# Survey of band gaps in crystals of space group Pm-3m

For 11 crystals of space group Pm-3m, the band gaps were calculated with GLLB-SC in GPAW. The results follow. The geometries come from an earlier relaxation with PBEsol. The column of mean atomic mass derives from composition alone.

| crystal | mean atomic mass (u) | band gap (eV) |
|---|---|---|
| ScAl3N4 | 23 | 4.15 |
| Ba4TeS3 | 97 | 3.62 |
| Pb4Se3S | 137 | 0.63 |
| Ba3PbTe4 | 141 | 2.39 |
| K3BrO | 43 | 4.39 |
| Na4Br3Cl | 46 | 8.21 |
| Pb4SeS3 | 125 | 0.81 |
| Mg3H3N | 13 | 6.08 |
| Sr3BiN | 97 | 1.52 |
| Sr3AsN | 70 | 2.00 |
| Sr3SbN | 80 | 1.56 |

The band gap ranges from 0.63 eV for Pb4Se3S to 8.21 eV for Na4Br3Cl. A higher mean atomic mass generally goes with a smaller band gap. The trend does not hold for Ba3PbTe4 against Sr3BiN. Although Ba3PbTe4 has a higher mean atomic mass, 141 u compared with 97 u, its band gap of 2.39 eV is larger than the 1.52 eV of Sr3BiN. The band gap decreases at every step along Sr3AsN 2.00 eV, Sr3SbN 1.56 eV, Sr3BiN 1.52 eV, where a single element is replaced by the one below it in the same group. The 3 crystals that contain lead have a mean band gap of 1.28 eV, against 3.94 eV for the others.